**Films that contain oxygen, calculated minimum direct gap and electron affinity**

Below are the minimum direct gap and electron affinity of 8 films that contain oxygen, as calculated using BLYP in VASP. The crystal structures were relaxed beforehand with r2SCAN.

```
crystal         crystal structure    film  minimum direct gap (eV)  electron affinity (eV)
KClO3(010)                 P2_1/m   8.4 Å                      5.3                     1.3
Sc2HfGeO7(010)                 Cm   8.8 Å                      3.9                     2.7
YNbO4(001)                   P2/c  10.5 Å                      3.6                     3.5
MgTaNbO6(100)             P-42_1m   9.5 Å                      2.8                     5.0
Nb2O5(010)                   Pmmn  12.9 Å                      2.3                     4.3
AgReO4(001)                I4_1/a  11.3 Å                      2.1                     5.0
MgZnO2(11-20)                 R3m   4.8 Å                      2.1                     3.2
TaRhO4(110)                I4_1md   7.1 Å                      0.4                     6.0
```

At the top of the range for electron affinity is TaRhO4(110), with 6.0 eV. At the bottom is KClO3(010), with 1.3 eV. On the whole, crystals with a larger minimum direct gap have a smaller electron affinity. Compare MgTaNbO6(100) with MgZnO2(11-20): minimum direct gap 2.8 eV against 2.1 eV, electron affinity 5.0 eV against 3.2 eV. Here the larger minimum direct gap comes with a larger electron affinity, contrary to the tendency.